This table gathers 15 crystals of space group Cmm2 and gives the effective hole mass and mean nearest-neighbour distance of each, as r2SCAN predicts them in VASP.

\begin{tabular}{lrr}
\hline
crystal & hole mass (mₑ) & mean nearest-neighbour distance (Å) \\
\hline
Cs4Au4I7Br5 & 0.118 & 2.8790 \\
AlIn3Sb2P2 & 0.139 & 2.5542 \\
Al2Ga2Sb3P & 0.164 & 2.5144 \\
MgZn2CdTe2Se2 & 0.305 & 2.5718 \\
Zn2BeCdTe2Se2 & 0.306 & 2.4407 \\
NbCu3Te2S2 & 0.466 & 2.3965 \\
Mg3Zn3Cd2S8 & 0.561 & 2.4020 \\
Mg3Zn2BeCd2S8 & 0.611 & 2.3384 \\
VCu3Se2S2 & 0.632 & 2.2666 \\
Ti4PdPt3Si2Sn2 & 0.752 & 2.5841 \\
Si2GeSnO8 & 1.400 & 1.8144 \\
SiGeSn2O8 & 1.515 & 1.8703 \\
Hf2SiSnO8 & 1.950 & 1.9125 \\
Hf2SiGeO8 & 2.025 & 1.8697 \\
Hf2TiSiO8 & 2.250 & 1.8910 \\
\hline
\end{tabular}

No crystal here has a mean nearest-neighbour distance above that of Cs4Au4I7Br5, 2.8790 Å, and none falls below that of Si2GeSnO8, 1.8144 Å. Sort the crystals by effective hole mass, and their mean nearest-neighbour distances mostly run the other way. Compare Ti4PdPt3Si2Sn2 with Zn2BeCdTe2Se2. The effective hole mass is larger for Ti4PdPt3Si2Sn2, 0.752 mₑ against 0.306 mₑ, and still the mean nearest-neighbour distance of Ti4PdPt3Si2Sn2 is larger: 2.5841 Å against 2.4407 Å.